Below are 12 crystals that contain hafnium. For each, the elastic constant C11 and Debye temperature are given. The values come from MACE-MPA-0 calculations in MACE 0.3.16.

| crystal | structure | C11 (GPa) | elastic Debye temperature (K) |
|---|---|---|---|
| HfTa3C2 | P6_3/mmc | 365 | 278.63 |
| HfTa3C4 | Pm-3m | 719 | 593.49 |
| Ba2SrHf3O9 | P4/mmm | 311 | 474.57 |
| HfNbCrN3 | P3m1 | 427 | 512.22 |
| ZrHf2Cr2N5 | R3m | 390 | 516.84 |
| La4Hf3O12 | R-3 | 290 | 413.69 |
| Hf4C3N | Pm-3m | 610 | 583.27 |
| HfRu2Sn | Heusler | 339 | 380.53 |
| ZrHfN2O | I4mm | 148 | 294.18 |
| KHf2BiO6 | P4/mmm | 289 | 386.66 |
| BaCaHf2O6 | P4/mmm | 319 | 470.22 |
| HfZn3 | I4/mmm | 165 | 298.69 |

There is a positive tendency. Where the elastic constant C11 is higher, the Debye temperature is mostly higher too. Not every pair fits. For HfTa3C2 the elastic constant C11 is 365 GPa and the Debye temperature is 278.63 K. For La4Hf3O12 they are 290 GPa and 413.69 K. The Debye temperature of HfTa3C2 is lower, although its elastic constant C11 is higher.

HfRu2Sn is also an exception. Its elastic constant C11 is higher than that of Ba2SrHf3O9, 339 GPa against 311 GPa. Yet its Debye temperature is lower: 380.53 K against 474.57 K. The highest elastic constant C11 belongs to HfTa3C4, at 719 GPa. The lowest elastic constant C11 belongs to ZrHfN2O, at 148 GPa. The calculations describe each crystal but not its preparation. Some of these crystals are purely theoretical.